Here, 14 crystals of two elements are listed with their volume per atom and density. Each value was computed with PBEsol+D3(BJ) in GPAW 26.7.0.

```
crystal    structure  volume per atom (Å³)  density (g/cm³)
InN        rock salt                 12.22              8.8
AgF        rock salt                 14.15              7.4
SnC             P3m1                 15.57              7.0
MgAg       CsCl type                 16.73              6.6
Ga2O3           R-3c                  9.86              6.3
InSb        wurtzite                 33.21              5.9
InP         wurtzite                 24.62              4.9
Al2Cu         I4/mcm                 13.99              4.6
SiC            P-6m2                 10.77              3.1
GeO2           Fd-3m                 21.37              2.7
BeCl2      CdI2 type                 16.34              2.7
BeS      zinc blende                 13.91              2.5
NaC         I4_1/acd                 16.77              1.7
Li2S        P6_3/mmc                 14.75              1.7
```

The table spans values of the volume per atom from 9.86 Å³ to 33.21 Å³. The top value is found for InSb. The bottom value is found for Ga2O3. There is no obvious pattern linking the density to the volume per atom in these data. We use a simple relation for density. It equals the mean atomic mass over the volume per atom. For units of u and Å³, the factor 1.6605 gives g/cm³. The mean volume per atom differs between two groups. It is 23.35 Å³ for the 3 crystals that contain indium. It is 14.93 Å³ for the others.